### Table of density of states near the Fermi level, substitution energy and distance to the site's neighbours for iodine-doped crystals

The table lists the density of states near the Fermi level, substitution energy and distance to the site's neighbours of 7 iodine-doped crystals, which we calculate with PBEsol in the unnamed code.

| crystal | crystal structure | defect | DOS within 0.4 eV of the Fermi level (states/eV per atom) | substitution energy (eV) | mean distance to neighbours (Å) |
|---|---|---|---|---|---|
| TiSe | NiAs type | I-doped, cell of 36 atoms | 0.6 | 2.10 | 2.72 |
| Cu3AsS4 | Pmn2_1 | I-doped, cell of 32 atoms | 0.4 | 0.83 | 2.69 |
| Nb4VSe8 | P6_3/mmc | I-doped, cell of 26 atoms | 0.3 | 0.47 | 2.75 |
| Pt3Te4 | R-3m | I-doped, cell of 28 atoms | 0.3 | 0.40 | 2.76 |
| CuRh2Se4 | spinel | I-doped, cell of 28 atoms | 0.4 | 0.34 | 2.63 |
| TiPtTeSe3 | – | I-doped, sheet, cell of 36 atoms | 0.2 | −0.22 | 3.03 |
| CdSe | rock salt | I-doped, cell of 32 atoms | 0.1 | −0.24 | 2.99 |

The density of states near the Fermi level tends to rise with the substitution energy: where the substitution energy is higher, the density of states near the Fermi level is mostly higher too. The tendency does not hold for I-doped Nb4VSe8 and I-doped CuRh2Se4. Although I-doped Nb4VSe8 has the higher substitution energy of the two, 0.47 eV against 0.34 eV, its density of states near the Fermi level of 0.3 states/eV per atom is lower than the 0.4 states/eV per atom of I-doped CuRh2Se4. The density of states near the Fermi level is highest for I-doped TiSe, at 0.6 states/eV per atom, and lowest for I-doped CdSe, at 0.1 states/eV per atom. The defects are neutral, and their energies refer to atoms exchanged with the pure elements.